Listed below are 10 films that contain gallium together with their electron affinity, ionisation energy and band gap. Each value comes from a calculation with HSE06@PBE in GPAW 26.7.0. All calculations used structures that had been relaxed beforehand with PBE.

| crystal | crystal structure | film | electron affinity (eV) | ionisation energy (eV) | band gap (eV) |
|---|---|---|---|---|---|
| Al5GaAs6(10-10) | P31m | 12.1 Å | 3.7 | 5.71 | 2.0 |
| Ga5In10As11P4(11-20) | – | 11 Å, P at the surface | 4.2 | 5.36 | 1.2 |
| GaPSe4(100) | I-4 | 12.0 Å | 4.2 | 6.45 | 2.2 |
| AlGa2Sb2As(010) | – | 9 Å, As at the surface | 3.7 | 4.97 | 1.3 |
| GaIn2AsP2(100) | Imm2 | 6.2 Å | 4.3 | 5.59 | 1.2 |
| InGaZnO4(11-20) | R3m | 8.4 Å | 4.6 | 7.50 | 2.9 |
| AlGaTlP3(010) | Imm2 | 6.0 Å | 4.6 | 5.55 | 1.0 |
| AlGa2In3N6(10-10) | P31m | 5.1 Å | 4.5 | 6.05 | 1.6 |
| GaN(110) | zinc blende | 9.6 Å | 4.0 | 6.65 | 2.6 |
| AlGa2SbAs2(100) | I-4m2 | 4.2 Å | 3.7 | 5.32 | 1.6 |

The band gap ranges from 1.0 eV for AlGaTlP3(010) to 2.9 eV for InGaZnO4(11-20). The band gap and the ionisation energy mostly move in the same direction. A crystal with a larger band gap usually also has a higher ionisation energy. Compare AlGa2Sb2As(010) and AlGaTlP3(010): the band gap is larger for AlGa2Sb2As(010) (1.3 eV as opposed to 1.0 eV), yet the ionisation energy of AlGa2Sb2As(010) is lower, at 4.97 eV against 5.55 eV. Taking the 4 crystals that contain phosphorus as one group, their mean band gap is 1.4 eV. The remaining crystals have a mean of 2.0 eV.